## Films that contain lithium: electron affinity, ionisation energy and band gap

Below are the electron affinity, ionisation energy and band gap of 17 films that contain lithium. All values were calculated with HSE06@PBE in GPAW 26.7.0. Before these calculations, the structures were relaxed with a different method, PBE.

\begin{tabular}{lrrrrr}
\hline
crystal & crystal structure & film & electron affinity (eV) & ionisation energy (eV) & band gap (eV) \\
\hline
LiAlO2(001) & P4\_12\_12 & 4.7 Å & 2.3 & 7.35 & 5.08 \\
LiO(11-20) & P6\_3/mmc & 6.3 Å & 1.3 & 5.73 & 4.42 \\
CsLiBr2(100) & P4/nmm & 15.7 Å & 1.5 & 6.77 & 5.27 \\
Li2Te(311) & antifluorite & 11.8 Å & 2.2 & 5.12 & 2.96 \\
LiP5(100) & Pna2\_1 & 15.7 Å & 3.5 & 4.90 & 1.44 \\
LiMgP(10-10) & P-62m & 5.7 Å & 3.3 & 4.37 & 1.04 \\
Li4CdP2(11-20) & R-3m & 6.6 Å & 3.2 & 4.70 & 1.54 \\
Na2LiGaAs2(110) & Cmce & 13.9 Å & 3.2 & 4.47 & 1.31 \\
LiAlS2(11-20) & R3m & 7.6 Å & 3.2 & 6.83 & 3.66 \\
LiCl(110) & rock salt & 14.6 Å & 1.4 & 7.79 & 6.43 \\
Li2BrCl(110) & P4/mmm & 10.7 Å & 1.3 & 7.80 & 6.48 \\
LiI(110) & rock salt & 4.3 Å & 2.0 & 6.75 & 4.79 \\
Li3PS4(100) & I-42m & 5.6 Å & 2.6 & 6.45 & 3.81 \\
LiZnN(110) & half-Heusler & 8.7 Å & 3.3 & 4.79 & 1.47 \\
LiPN2(110) & I-42d & 9.7 Å & 2.6 & 7.05 & 4.41 \\
LiGaS2(110) & I-42d & 8.0 Å & 3.3 & 7.12 & 3.85 \\
Li2HfF6(11-20) & P-31m & 7.5 Å & 2.6 & 9.43 & 6.78 \\
\hline
\end{tabular}

As a tendency, the band gap increases with the ionisation energy, so crystals with a higher ionisation energy mostly show a larger band gap. LiAlS2(11-20) goes against this tendency: its ionisation energy is higher than that of LiO(11-20) (6.83 eV against 5.73 eV), yet its band gap is smaller (3.66 eV against 4.42 eV). The band gap of Li2HfF6(11-20), 6.78 eV, is the largest value in the table, and that of LiMgP(10-10), 1.04 eV, is the smallest.